## Films with (11-20) faces: calculated ionisation energy and minimum direct gap

Calculated with PBEsol in GPAW, the ionisation energy and minimum direct gap of 9 films with (11-20) faces are collected in the table below. Before these calculations, all structures were relaxed using PBE.

| crystal | crystal structure | film | ionisation energy (eV) | minimum direct gap (eV) |
|---|---|---|---|---|
| NaYF4(11-20) | R-3m | 3.9 Å | 8.36 | 6.73 |
| MgBeO2(11-20) | P3m1 | 9.1 Å | 5.43 | 3.53 |
| Zn2CdTe3(11-20) | P3m1 | 6.7 Å | 5.32 | 1.67 |
| GaP(11-20) | wurtzite | 5.8 Å | 5.71 | 1.46 |
| Al2GaAsP2(11-20) | P3m1 | 7.9 Å | 5.49 | 1.42 |
| Sn3Te2Se(11-20) | P-3m1 | 4.5 Å | 4.68 | 1.16 |
| GaAlSb2(11-20) | P3m1 | 11.0 Å | 4.89 | 1.00 |
| GeTe(11-20) | R3m | 8.4 Å | 4.72 | 0.80 |
| AlGaAsN(11-20) | R3m | 5.4 Å | 5.07 | 0.61 |

As a general tendency, a larger minimum direct gap goes with a higher ionisation energy in this table. One exception: Sn3Te2Se(11-20) has the larger minimum direct gap (1.16 eV against 0.61 eV for AlGaAsN(11-20)), yet its ionisation energy (4.68 eV) is lower than that of AlGaAsN(11-20) (5.07 eV). Comparing MgBeO2(11-20) with GaP(11-20) gives another exception. The minimum direct gap is larger for MgBeO2(11-20) (3.53 eV, compared with 1.46 eV for GaP(11-20)), yet the ionisation energy of MgBeO2(11-20) is lower (5.43 eV, compared with 5.71 eV for GaP(11-20)). Of all entries, NaYF4(11-20) has the largest minimum direct gap at 6.73 eV, while AlGaAsN(11-20) has the smallest at 0.61 eV.